## The mean nearest-neighbour distance and density of crystals that contain calcium

Collected here are the mean nearest-neighbour distance and density of 6 crystals that contain calcium, as obtained from PBE+U calculations in Quantum ESPRESSO 7.5. As for the mean atomic mass, it follows from the formula rather than from the calculations.

```
crystal            structure  mean nearest-neighbour distance (Å)  density (g/cm³)  mean atomic mass (u)
Ca2Ti2SO5               Amm2                               2.0160              3.3                  28.8
CaTiO3      cubic perovskite                               2.1041              3.8                  27.2
BaCaTiO4                I4mm                               2.1419              4.8                  41.3
CaTi2PbSO5              Amm2                               2.0375              5.0                  45.5
Ca2TiPbO6              Fm-3m                               2.1471              5.3                  43.1
CaTi2PbO6               I4mm                               1.9826              5.4                  43.9
```

In most cases, a crystal with a higher density also has a higher mean atomic mass. Compared with Ca2Ti2SO5, CaTiO3 has the higher density (3.8 g/cm³ against 3.3 g/cm³). Even so, its mean atomic mass is lower: 27.2 u against 28.8 u.

Density equals mean atomic mass over volume per atom. For Ca2Ti2SO5, the volume per atom is 14.46 Å³, compared with 11.74 Å³ for CaTiO3, and this outweighs the heavier atoms, so Ca2Ti2SO5 is less dense. Averaged over the 3 crystals that contain lead, the density is 5.2 g/cm³. For the remaining crystals the mean is 4.0 g/cm³.

Whether all of these crystals can actually be made is not shown by calculations of this kind, and some of them exist only on paper.